**Table of density of states near the Fermi level, net spin moment per atom and work function for films with (111) faces**

Listed below are 9 films with (111) faces with their density of states near the Fermi level, net spin moment per atom and work function. All values were computed with PBEsol using Quantum ESPRESSO 7.5.

| crystal | crystal structure | film | DOS within 0.2 eV of the Fermi level (states/eV per atom) | net moment per atom (μB) | work function (eV) |
|---|---|---|---|---|---|
| MnBe3(111) | Cu3Au type | 9.3 Å | 0.5 | 0.1 | 5.335 |
| Fe3Ge(111) | Cu3Au type | 8.3 Å | 0.7 | 1.7 | 4.795 |
| Co(111) | fcc | 12.0 Å | 0.9 | 1.7 | 5.199 |
| VPt3(111) | Cu3Au type | 4.5 Å | 1.0 | 0.1 | 5.562 |
| Fe(111) | – | 12 Å, Fe at the surface | 1.1 | 2.3 | 4.082 |
| MnNi3(111) | Cu3Au type | 8.1 Å | 1.2 | 1.3 | 4.952 |
| Fe7Ru2(111) | – | 7 Å, Ru at the surface | 1.4 | 1.9 | 4.300 |
| LaMgTi2(111) | – | 9 Å, Ti at the surface | 1.4 | 0.7 | 3.423 |
| Ni(111) | fcc | 12.0 Å | 1.8 | 0.7 | 5.221 |

No crystal in the table exceeds the work function of VPt3(111), which is 5.562 eV. None falls below that of LaMgTi2(111), which is 3.423 eV. Crystals with a larger net spin moment per atom tend to have a smaller work function. Fe3Ge(111) and LaMgTi2(111) depart from this. Fe3Ge(111) has the larger net spin moment per atom (1.7 μB against 0.7 μB), yet its work function is larger (4.795 eV against 3.423 eV).